**Volume per atom, maximum zone-centre phonon frequency without LO shift and density of states near the Fermi level of crystals that contain titanium**

Values of volume per atom, maximum zone-centre phonon frequency without LO shift and density of states near the Fermi level for 10 crystals that contain titanium follow. They were calculated with PBEsol in VASP. The mean atomic mass requires no calculation, only the formula.

```
crystal	structure	volume per atom (Å³)	max. phonon at Γ, no LO shift (cm⁻¹)	mean atomic mass (u)	DOS within 0.2 eV of the Fermi level (states/eV per atom)
TiMo	CsCl type	15.26	248.91	71.9	1.67
TiPd	Pmma	15.07	247.97	77.1	1.18
TiNb2Re	P2/m	16.15	258.70	105.0	1.02
TiNi2Pt	Heusler	12.66	208.37	90.1	0.72
TiB	rock salt	11.32	538.44	29.3	0.60
Ti2SeS	P-6m2	15.37	335.50	51.7	0.53
HfTiAg	I4mm	18.20	248.36	111.4	0.50
TiNiSi2	P4/mmm	12.43	410.91	40.7	0.48
TiCu4Pt	F-43m	12.50	392.74	82.9	0.40
HfTiC2	P4/nmm	11.15	690.98	62.6	0.15
```

HfTiC2 has the highest maximum zone-centre phonon frequency without LO shift (690.98 cm⁻¹), TiNi2Pt the lowest maximum zone-centre phonon frequency without LO shift (208.37 cm⁻¹). On the whole, the maximum zone-centre phonon frequency without LO shift is lower where the mean atomic mass is higher. The trend does not hold for TiNb2Re and TiPd. TiNb2Re has the higher mean atomic mass, 105.0 u against 77.1 u, but its maximum zone-centre phonon frequency without LO shift is higher, 258.70 cm⁻¹ against 247.97 cm⁻¹. Likewise, HfTiAg has a higher mean atomic mass than TiNi2Pt (111.4 u against 90.1 u), and its maximum zone-centre phonon frequency without LO shift (248.36 cm⁻¹) is nonetheless higher than that of TiNi2Pt (208.37 cm⁻¹).